Calculated Poisson's ratio, longitudinal speed of sound, density and formation energy of crystals of space group P-43m

We calculate the Poisson's ratio, longitudinal speed of sound, density and formation energy of 8 crystals of space group P-43m with PBEsol, using Quantum ESPRESSO, and collect the results in the table below.

| crystal | Poisson's ratio | longitudinal speed of sound (km/s) | density (g/cm³) | formation energy (eV/atom) |
|---|---|---|---|---|
| Na3CaYSe4 | 0.3724 | 3.95 | 3.15 | -1.230 |
| Mg3ZnTe4 | 0.3458 | 3.70 | 4.22 | -0.700 |
| Zn4TeSe3 | 0.3056 | 4.21 | 5.48 | -0.577 |
| GaIn3As4 | 0.2910 | 4.17 | 5.53 | -0.209 |
| Al4SbP3 | 0.2740 | 6.59 | 2.99 | -0.409 |
| Ga3AlN4 | 0.2624 | 7.85 | 5.44 | -0.820 |
| Sc4Ni3PdSb4 | 0.2596 | 5.40 | 6.94 | -0.966 |
| B4Sb3As | 0.1729 | 6.29 | 5.99 | 0.307 |

The highest Poisson's ratio belongs to Na3CaYSe4, with 0.3724. At the other end, the Poisson's ratio of B4Sb3As is lowest, with 0.1729. A higher longitudinal speed of sound largely goes together with a lower Poisson's ratio, though not for every pair of crystals. Compared with Sc4Ni3PdSb4, Al4SbP3 has a higher longitudinal speed of sound (6.59 km/s against 5.40 km/s) but a higher Poisson's ratio (0.2740 against 0.2596), contrary to the trend.